Calculations with PBEsol in VASP 6.6.1 gave the distance to the site's neighbours and change in volume per atom shown here. The table contains 17 point defects in crystals that contain lead.

| crystal | crystal structure | defect | mean distance to neighbours (Å) | change in volume (%) |
|---|---|---|---|---|
| BaZr2PbO6 | Pmm2 | Al-doped, cell of 40 atoms | 1.8241 | 0.575 |
| Si5PbC6 | P3m1 | 16.7% N | 1.8423 | 7.257 |
| Ba2TiPbO6 | Fm-3m | Ni-doped, cell of 40 atoms | 1.9473 | -1.951 |
| BaHf2PbO6 | Pmm2 | 16.7% N | 2.2050 | 2.281 |
| ScNbPb2O6 | Amm2 | 8.33% N | 2.2078 | 0.734 |
| SiPbS3 | R3c | 25% Bi | 2.5694 | 0.065 |
| NbCoPb | Imm2 | 12.5% Fe, +3% biaxial strain in the (110) plane | 2.6136 | 0.046 |
| Pd3Pb2S2 | R-3m | 12.5% As | 2.6469 | -1.325 |
| Ga4SiPb | R3m | As-doped, cell of 24 atoms | 2.7155 | -2.401 |
| CdPbS2 | R-3m | Bi-doped, cell of 28 atoms | 2.8483 | -0.068 |
| PbS | rock salt | P-doped, cell of 32 atoms | 2.8897 | -0.781 |
| PbF2 | R-3m | S-doped, −3% biaxial strain in the (111) plane, cell of 24 atoms | 2.9290 | 4.355 |
| Sn3Pb4Se5S2 | Imm2 | Bi-doped, cell of 28 atoms | 2.9724 | 0.613 |
| CaPdPb | P-62m | 11.1% Au | 2.9881 | 1.318 |
| SnPb4Se5 | I4/mmm | 12.5% In | 2.9907 | -1.207 |
| CdPbTeSe | R3m | 14.3% Cl | 3.1368 | -0.491 |
| Pt2SnPb7 | Cm | 14.3% Sb | 3.4102 | -1.096 |

The change in volume per atom ranges from -2.401 % for As-doped Ga4SiPb to 7.257 % for Si5PbC6 with 16.7% N. In this table, the distance to the site's neighbours does not follow the change in volume per atom in any clear way.